This table summarises the Fermi velocity, formation energy, density and volume per atom of 6 crystals of three elements. Each value comes from a PBE calculation run in Quantum ESPRESSO.

```
crystal          mean Fermi velocity (×10⁵ m/s)  formation energy (eV/atom)  density (g/cm³)  volume per atom (Å³)
LiFeO2 (R3m)                               1.34                       -1.47            4.059                 9.693
TiNbP2 (Imm2)                              2.00                       -1.02            5.331                15.785
LaAgAu (P-6m2)                             4.45                       -0.58            9.872                24.880
Hg2AsBr (P3m1)                             6.25                       -0.06            7.915                29.163
MnCoNi2 (F-43m)                            1.54                        0.06            8.314                11.547
CoRu2Mo (P-6m2)                            3.48                        0.13           10.844                13.668
```

In terms of formation energy, the extremes are CoRu2Mo (0.13 eV/atom) and LiFeO2 (-1.47 eV/atom). As a rule, though not in every case, the formation energy is higher where the density is higher. Compare LaAgAu with Hg2AsBr: the former has the higher density, at 9.872 g/cm³ against 7.915 g/cm³, but its formation energy of -0.58 eV/atom is lower than the -0.06 eV/atom of Hg2AsBr.